### Screening of films with (001) faces by surface energy, band gap and mean nearest-neighbour distance

For this screening we calculated the surface energy, band gap and mean nearest-neighbour distance of 7 films with (001) faces using revPBE as implemented in SIESTA, and the results are collected in the table.

\begin{tabular}{lrrrrr}
\hline
crystal & crystal structure & film & surface energy (J/m²) & band gap (eV) & mean nearest-neighbour distance (Å) \\
\hline
Ti2N(001) & rutile & 6.0 Å & 2.61 & 0.0 & 1.9937 \\
AuSn4(001) & Ccce & 13.3 Å & 0.45 & 0.0 & 2.8861 \\
Sr2VO4(001) & I4/mmm & 12.8 Å & 0.61 & 0.0 & 2.1432 \\
TiO2(001) & rutile & 4.4 Å & 1.76 & 1.3 & 1.8892 \\
NaBiO2(001) & C2/c & 4.8 Å & 0.23 & 2.3 & 2.2023 \\
PdSn4(001) & Ccce & 9.8 Å & 0.57 & 0.0 & 2.7528 \\
HfO2(001) & rutile & 6.4 Å & 1.38 & 4.3 & 1.9594 \\
\hline
\end{tabular}

Crystals with a larger mean nearest-neighbour distance mostly have a lower surface energy, though the trend is not strict. Compare Ti2N(001) with TiO2(001): the mean nearest-neighbour distance is larger for Ti2N(001) (1.9937 Å against 1.8892 Å), while the surface energy is higher (2.61 J/m² against 1.76 J/m²).

Ti2N(001) and HfO2(001) have nearly the same mean nearest-neighbour distance (1.9937 Å and 1.9594 Å), but their values of surface energy differ clearly: 2.61 J/m² against 1.38 J/m². At the top of the range, the surface energy of Ti2N(001) is highest, at 2.61 J/m². At the bottom sits NaBiO2(001), with 0.23 J/m².